## Overview of crystals that contain germanium with calculated density and effective electron mass

The values in this table come from r2SCAN+D3(BJ) calculations in VASP and cover the density and effective electron mass of 8 crystals that contain germanium.

| crystal | structure | density (g/cm³) | electron mass (mₑ) |
|---|---|---|---|
| CuGeH12N2O6 | P-1 | 2.962 | 3.317 |
| GeF4 | C2/c | 3.662 | 0.702 |
| CsKGe2Br6 | Pm | 3.783 | 0.572 |
| La2GeBr2 | R-3m | 5.065 | 0.435 |
| GeSnSe3S | P3m1 | 5.364 | 0.377 |
| GeSnSe2S2 | P3m1 | 4.994 | 0.367 |
| GeSn3Se4S4 | P1 | 4.186 | 0.290 |
| In2Ge2O7 | C2/m | 5.632 | 0.261 |

CuGeH12N2O6 has the largest effective electron mass in the table, at 3.317 mₑ, and In2Ge2O7 the smallest, at 0.261 mₑ. Ranking the crystals by effective electron mass and by density gives broadly opposite orders, with a larger effective electron mass usually meaning a lower density. La2GeBr2 departs from this tendency: its effective electron mass is larger than that of GeSn3Se4S4 (0.435 mₑ against 0.290 mₑ), yet its density is higher (5.065 g/cm³ against 4.186 g/cm³). Calculations of this kind do not show whether all of these crystals can be made, and some of them exist only on paper.